Computed maximum gap near the Fermi level and maximum atomic spin moment for a set of point defects in crystals that contain lithium

Listed here are 11 point defects in crystals that contain lithium together with their maximum gap near the Fermi level and maximum atomic spin moment, as calculated in the unnamed code at the r2SCAN level.

| crystal | crystal structure | defect | max. gap near the Fermi level (eV) | max. spin moment of an atom (μB) |
|---|---|---|---|---|
| Cs2LiYCl6 | Fm-3m | Cl vacancy, cell of 29 atoms | 4.138 | 0.145 |
| LiO | P6_3/mmc | 2.78% As | 1.048 | 0.169 |
| LiNO3 | R-3c | N interstitial, cell of 31 atoms | 1.351 | 0.193 |
| Li2O | Pnma | 6.25% P | 4.090 | 0.401 |
| LiNbO3 | R3c | P-doped, cell of 40 atoms | 1.121 | 0.444 |
| Li2CuWMoO8 | P1 | Cu-on-Li antisite (site 2 of 2), cell of 26 atoms | 0.920 | 0.512 |
| KNaLi6Pb2O8 | P1 | Pb vacancy (site 1 of 2), cell of 35 atoms | 0.841 | 0.761 |
| Li2MnN2 | P-3m1 | Mn vacancy, cell of 44 atoms | 0.475 | 2.657 |
| LiCrSi2O6 | C2/c | Si-on-Cr antisite, cell of 40 atoms | 1.242 | 3.063 |
| Li2MgMn3O8 | R-3m | Fe-doped, cell of 28 atoms | 0.737 | 3.168 |
| LiVMnO4 | Cmcm | 4.17% N | 0.732 | 4.043 |

The maximum gap near the Fermi level is largest for the Cl vacancy in Cs2LiYCl6, at 4.138 eV, and smallest for the Mn vacancy in Li2MnN2, at 0.475 eV. As a rule, though not always, a larger maximum gap near the Fermi level comes with a smaller maximum atomic spin moment. The Si-on-Cr antisite in LiCrSi2O6 and the Cu-on-Li antisite in Li2CuWMoO8 run against this trend. The maximum gap near the Fermi level of the Si-on-Cr antisite in LiCrSi2O6 is larger (1.242 eV versus 0.920 eV), while its maximum atomic spin moment is larger (3.063 μB versus 0.512 μB). The same departure is seen for Li2O with 6.25% P relative to LiO with 2.78% As, where Li2O with 6.25% P has the larger maximum gap near the Fermi level (4.090 eV against 1.048 eV) and yet a maximum atomic spin moment that is larger (0.401 μB versus 0.169 μB). Averaged over the 3 crystals that contain manganese, the maximum gap near the Fermi level is 0.648 eV, compared with 1.844 eV for the others.